## The maximum atomic spin moment, volume per atom and formation energy of crystals of four elements

The following table presents calculated values of the maximum atomic spin moment, volume per atom and formation energy for 7 crystals of four elements. The calculations were performed in VASP with PBE. The mean atomic mass listed in the table is not a result of the calculations but follows directly from the chemical formula.

```
crystal,structure,max. spin moment of an atom (μB),volume per atom (Å³),mean atomic mass (u),formation energy (eV/atom)
SrCu3Ru4O12,Im-3,0.7,10.56,44,-1.09
MgFeS2O8,Amm2,3.6,11.75,23,-1.60
LiCr3Fe3P4,P-6m2,1.2,11.84,41,-0.55
BaCaRu2O6,Fm-3m,1.3,12.63,48,-1.72
NbRuPb2O6,P4/mcc,0.6,13.08,70,-1.58
BaFe3NiC,P6/mmm,2.0,13.93,63,0.29
VMnAlSn2,Cmce,2.6,17.73,74,-0.05
```

No clear connection between the maximum atomic spin moment and the volume per atom can be discerned in these data. A mean maximum atomic spin moment of 0.9 μB is found for the 3 crystals that contain ruthenium, compared with 2.4 μB for the rest of the table.